Calculated distance to the site's neighbours and change in volume per atom for point defects in crystals that contain nickel

Below are the distance to the site's neighbours and change in volume per atom of 10 point defects in crystals that contain nickel. All values were calculated with MACE-MPA-0 using MACE.

\begin{tabular}{lrrrr}
\hline
crystal & crystal structure & defect & mean distance to neighbours (Å) & change in volume (\%) \\
\hline
Ni3TeO6 & R3 & S-doped, cell of 40 atoms & 1.738 & -3.06 \\
CoNiPt2Si2 & R3m & 25\% Zn & 2.438 & 1.52 \\
NiAgO2 & R-3m & 25\% Ge & 1.940 & 2.46 \\
Al4CoNiPt2 & Amm2 & Fe-doped, +1.5\% biaxial strain in the (001) plane, cell of 32 atoms & 2.733 & -0.24 \\
Zr4Ni2N & Fd-3m & Ti-doped, cell of 28 atoms & 2.547 & -1.38 \\
Al4CoNi3 & Pmmm & 8.33\% Ag & 2.613 & 2.16 \\
Al3NiPtRh & Amm2 & Au-doped, cell of 24 atoms & 2.693 & 2.35 \\
FeNi3 & Cu3Au type & Mg-doped, cell of 32 atoms & 2.574 & 1.63 \\
Fe8CoNi7 & P2/m & 7.14\% Cu & 2.540 & 0.29 \\
Al3CoNiRu & P3m1 & 25\% Pd & 2.580 & 0.46 \\
\hline
\end{tabular}

Change in volume per atom shows no clear dependence on distance to the site's neighbours here. With 2.46 %, NiAgO2 with 25% Ge has the largest change in volume per atom listed, while S-doped Ni3TeO6 has the smallest at −3.06 %.